**Table of maximum zone-centre phonon frequency without LO shift, minimum optical phonon frequency, density and mean nearest-neighbour distance, crystals of space group R3m that contain sulfur**

Below are 14 crystals of space group R3m that contain sulfur. For each, maximum zone-centre phonon frequency without LO shift, minimum optical phonon frequency, density and mean nearest-neighbour distance were calculated with PBEsol, using the unnamed plane-wave code.

| crystal | max. phonon at Γ, no LO shift (cm⁻¹) | min. optical phonon at Γ (cm⁻¹) | density (g/cm³) | mean nearest-neighbour distance (Å) |
|---|---|---|---|---|
| Zn2TeS | 298 | 51.49 | 5.15 | 2.399 |
| ZnS | 338 | 48.17 | 4.21 | 2.319 |
| Zn4Se3S | 313 | 43.39 | 5.11 | 2.391 |
| Zn5Se2S3 | 333 | 40.03 | 4.72 | 2.340 |
| CdZnS2 | 334 | 35.01 | 4.60 | 2.370 |
| InCdSbS | 266 | 34.71 | 5.32 | 2.612 |
| GeSn4Te2S3 | 220 | 34.22 | 5.84 | 2.859 |
| Tl3SbS3 | 303 | 32.76 | 7.38 | 2.685 |
| Cd2TeS | 258 | 32.71 | 5.47 | 2.595 |
| Cd2SeS | 286 | 27.68 | 5.29 | 2.550 |
| In4CdSb4S | 287 | 23.79 | 5.53 | 2.728 |
| Cd5Te2SeS2 | 276 | 20.50 | 5.50 | 2.601 |
| Hg2TeS | 239 | 18.77 | 7.81 | 2.609 |
| Hg5TeSeS3 | 268 | 15.17 | 7.81 | 2.589 |

The series Zn2TeS 5.15 g/cm³, Cd2TeS 5.47 g/cm³, Hg2TeS 7.81 g/cm³ replaces one element by the next one down its group. The density increases at each step. Sorted by density, the crystals show a mostly falling minimum optical phonon frequency. A crystal with a higher density usually has a lower minimum optical phonon frequency. Zn2TeS does not follow this. Its density is higher than that of CdZnS2, 5.15 g/cm³ against 4.60 g/cm³. Yet its minimum optical phonon frequency is higher: 51.49 cm⁻¹ against 35.01 cm⁻¹. Of the crystals in the table, 5 contain zinc. Mean density of this group: 4.76 g/cm³. Mean density of the others: 6.22 g/cm³.